Below you'll find density, lattice parameter a and band gap of 8 crystals of space group R3, as calculated with vdW-DF-cx in SIESTA. Mean atomic masses are taken from the formulas rather than calculated.

\begin{tabular}{lrrrr}
\hline
crystal & density (g/cm³) & mean atomic mass (u) & a (Å) & band gap (eV) \\
\hline
TiIn3O6 & 6.451 & 48.8 & 5.5257 & 0.000 \\
Li2TaSbO6 & 6.397 & 41.3 & 5.1954 & 2.633 \\
LaSc2AlO6 & 5.086 & 35.2 & 5.4405 & 4.339 \\
In6AsP5 & 4.772 & 76.6 & 7.2985 & 0.375 \\
Ga6AsP5 & 4.215 & 54.0 & 6.7627 & 1.178 \\
TiAl3O6 & 4.056 & 22.5 & 4.9070 & 0.000 \\
Sc2Br3Cl3 & 3.415 & 54.5 & 6.4199 & 2.873 \\
Al6AsP5 & 2.537 & 32.6 & 6.7797 & 1.883 \\
\hline
\end{tabular}

The band gap goes down steadily along Al6AsP5 1.883 eV, Ga6AsP5 1.178 eV, In6AsP5 0.375 eV, as one element moves down its group. There's no obvious connection between density and band gap in these numbers. With density values of 6.451 g/cm³ and 6.397 g/cm³, TiIn3O6 and Li2TaSbO6 are nearly matched, whereas their band gap comes out at 0.000 eV and 2.633 eV.